**Values of Debye temperature, shear modulus and bulk modulus in crystals of three elements**

We computed the Debye temperature, shear modulus and bulk modulus of 14 crystals of three elements at the r2SCAN level in the unnamed code, and the table gathers the values.

```
crystal          structure  elastic Debye temperature (K)  shear modulus (GPa)  bulk modulus (GPa)
Al4Co3Ru             Im-3m                          661.7                  142               203.9
MnFeNi6              Fm-3m                          520.0                  106               201.3
Co2IrSn3              Cmmm                          355.1                   81               152.7
FeRuTe4               P2/m                          355.5                   77               104.6
Y2Al5In             I4/mmm                          466.3                   66                77.5
VAgO3                Fd-3m                          432.6                   50               163.5
ThNCl               P4/nmm                          292.1                   45                89.0
YSc3Cu4              Im-3m                          357.6                   44                89.1
Th4AsP3              Im-3m                          232.6                   39               107.5
Ca3VSe4              Pm-3m                          347.0                   39                56.2
ThInTe              P4/nmm                          216.2                   36                70.7
La3ScGe3             P-6m2                          247.3                   29                58.8
KPdF3     cubic perovskite                          294.9                   21                81.0
RbSnI3    cubic perovskite                          129.8                    8                17.3
```

- Al4Co3Ru has the highest bulk modulus in the table, at 203.9 GPa, and RbSnI3 has the lowest bulk modulus, at 17.3 GPa.
- Broadly, where the shear modulus is higher, the bulk modulus is higher too.
- One exception is given by Y2Al5In and Th4AsP3: the shear modulus is higher for Y2Al5In (66 GPa) than for Th4AsP3 (39 GPa), while the bulk modulus is lower for Y2Al5In (77.5 GPa) than for Th4AsP3 (107.5 GPa).
- Another case runs against the tendency as well. Although the shear modulus of Ca3VSe4 (39 GPa) is higher than that of KPdF3 (21 GPa), the bulk modulus of Ca3VSe4 is lower than that of KPdF3, with 56.2 GPa against 81.0 GPa.